Minimum direct gap, volume per atom and density of crystals that contain oxygen

Calculations with LAK, run in VASP 6.6.1, supplied the minimum direct gap, volume per atom and density of the 11 crystals that contain oxygen collected in the table below. One column stands apart: the mean atomic mass is read off the formula, not obtained from the calculations.

| crystal | mean atomic mass (u) | minimum direct gap (eV) | volume per atom (Å³) | density (g/cm³) |
|---|---|---|---|---|
| La2O3 (P-3m1) | 65.2 | 4.437 | 16.968 | 6.4 |
| HfGeO3 (cubic perovskite) | 59.8 | 2.261 | 13.802 | 7.2 |
| BaO2 (Pnma) | 56.4 | 4.119 | 17.232 | 5.4 |
| Cd4SiSnO8 (F-43m) | 51.7 | 1.217 | 13.265 | 6.5 |
| SnO2 (P6_422) | 50.2 | 2.603 | 23.180 | 3.6 |
| SnO2 (P4_2/nmc) | 50.2 | 1.958 | 11.747 | 7.1 |
| TiMnO3 (R-3) | 30.2 | 2.167 | 11.076 | 4.5 |
| LiNbO3 (R3c) | 29.6 | 4.050 | 11.017 | 4.5 |
| SiGeO4 (P2_1) | 27.5 | 5.008 | 15.246 | 3.0 |
| Mg3ZnO4 (Pm-3m) | 25.3 | 4.527 | 9.508 | 4.4 |
| Si3GeO8 (C2/m) | 23.7 | 5.106 | 8.233 | 4.8 |

Of all the crystals listed, SnO2 (P6_422) has the largest volume per atom, namely 23.180 Å³, and Si3GeO8 the smallest, namely 8.233 Å³. In most cases, the crystals with the larger volume per atom are also the ones with the higher mean atomic mass. The trend does not always hold. SnO2 (P6_422) has a larger volume per atom than HfGeO3 (23.180 Å³ against 13.802 Å³), yet its mean atomic mass is lower: 50.2 u compared with 59.8 u. A second exception involves SiGeO4 and SnO2 (P4_2/nmc): SiGeO4 has the larger volume per atom, 15.246 Å³ against 11.747 Å³, yet its mean atomic mass is lower, at 27.5 u compared with 50.2 u for SnO2 (P4_2/nmc).